Computed density, Poisson's ratio and Young's modulus for crystals that contain aluminium

The table below lists the density, Poisson's ratio and Young's modulus of 17 crystals that contain aluminium, as calculated with r2SCAN in the unnamed code.

```
crystal	structure	density (g/cm³)	Poisson's ratio	Young's modulus (GPa)
TiAlC2	P4/mmm	4.118	0.2768	304
Nb4Al2CN	P-3m1	6.586	0.2500	296
Al2NiPt5	I4/mmm	15.891	0.3012	283
Al2NiRu	Heusler	7.106	0.2833	259
TiAl3	I4/mmm	3.440	0.1721	227
YAlO3	R32	4.787	0.3108	213
Al4Ni3Rh	P4/mmm	6.603	0.3167	203
AlRh	R-3m	7.763	0.3239	200
TiAl3	Pmm2	3.352	0.2371	171
AlPd	R-3m	7.576	0.3354	155
AlB2Sb3	C222_1	5.298	0.2077	142
LiAlO2	P4_12_12	2.634	0.2703	139
Al4As3P	Pm	3.388	0.2597	114
Al6CuW	P4/mmm	5.723	0.3850	86
AlIn3As3N	P3m1	5.372	0.3086	81
Al2CoAu	Heusler	9.450	0.4198	81
ZnAlGaSe4	I-4	4.683	0.2447	68
```

In general, crystals with a higher Poisson's ratio also have a higher density, although the relation is not strict. One exception is Al6CuW, compared with Al2NiPt5. Although the Poisson's ratio of Al6CuW is higher (0.3850 against 0.3012), its density (5.723 g/cm³) is lower than that of Al2NiPt5 (15.891 g/cm³). The results for LiAlO2 and AlB2Sb3 do not follow the tendency either. LiAlO2 shows the higher Poisson's ratio of the two (0.2703 compared with 0.2077), whereas its density, at 2.634 g/cm³, is lower than the value of 5.298 g/cm³ obtained for AlB2Sb3. Averaged over the 3 crystals that contain nickel, the density is 9.867 g/cm³. For the others, the average is 5.298 g/cm³. The density ranges from 2.634 g/cm³ for LiAlO2 to 15.891 g/cm³ for Al2NiPt5.